We report the longitudinal speed of sound, volume per atom and transverse speed of sound of 16 crystals that contain indium, calculated at the PET-MAD-S 1.6 level with UPET.

```
crystal	longitudinal speed of sound (km/s)	volume per atom (Å³)	transverse speed of sound (km/s)
NaIn3Sb2Te2 (P-4m2)	2.8	36.691	1.113
Al3Ga4InSb8 (R3m)	4.1	29.884	2.276
Al3Ga2In5Sb6As4 (Pm)	4.1	29.361	2.242
GaInTeS2 (Cc)	3.2	28.821	1.909
AlIn3Sb2P2 (Amm2)	4.3	28.637	2.298
In3SbP2 (C222)	4.2	28.523	2.272
InAu2Sb3 (Imm2)	3.0	28.042	1.207
Ga5InSb4As2 (P3m1)	4.1	27.813	2.367
InBSb2 (R3m)	3.9	25.660	2.178
Ga2In2SbAsP2 (P1)	4.5	25.618	2.524
ScInAg2S4 (I-4)	4.0	24.397	1.488
In4B2As3P3 (Cm)	5.1	21.345	2.824
GaInS3 (R32)	5.2	20.168	2.389
In6PN5 (P3m1)	5.3	16.960	2.616
YSc2InN4 (P2/m)	7.6	12.507	4.561
Sc4InN5 (C2/m)	8.5	11.562	5.170
```

Crystals with a larger volume per atom tend to have a lower longitudinal speed of sound. An exception appears for Al3Ga4InSb8 and InAu2Sb3, where Al3Ga4InSb8 has the larger volume per atom (29.884 Å³ against 28.042 Å³) but a higher longitudinal speed of sound (4.1 km/s against 3.0 km/s). The mean volume per atom comes to 13.676 Å³ across the 3 crystals that contain nitrogen, and to 27.305 Å³ across the others. In this set, the volume per atom spans 11.562 Å³ (Sc4InN5) to 36.691 Å³ (NaIn3Sb2Te2).